### Calculated minimum direct gap and density for crystals that contain sulfur

For 10 crystals that contain sulfur, the minimum direct gap and density below were calculated with r2SCAN+rVV10+SOC in the unnamed plane-wave code.

| crystal | structure | minimum direct gap (eV) | density (g/cm³) |
|---|---|---|---|
| InS | P6_3/mmc | 1.3 | 4.618 |
| WS2 | P6_3/mmc | 1.7 | 7.580 |
| ScInS2 | P6_3/mmc | 1.6 | 4.202 |
| Ga3InS4 | P3m1 | 1.8 | 4.148 |
| MoS2 | P6_3/mmc | 1.7 | 4.902 |
| KMg2GaS4 | I-42m | 3.3 | 2.609 |
| WSeS | P-6m2 | 1.4 | 8.437 |
| LiMg2GaS4 | I-42m | 3.8 | 2.479 |
| PbBi2Te2S2 | R-3m | 0.2 | 7.442 |
| Mg2GaAgS4 | I-42m | 2.7 | 3.366 |

Where the minimum direct gap is larger, the density is mostly lower. WS2 runs against this: its minimum direct gap is larger than that of InS (1.7 eV against 1.3 eV), but its density is higher (7.580 g/cm³ against 4.618 g/cm³). The 3 crystals that contain magnesium have a mean density of 2.818 g/cm³, the others one of 5.904 g/cm³. The density is highest for WSeS (8.437 g/cm³) and lowest for LiMg2GaS4 (2.479 g/cm³).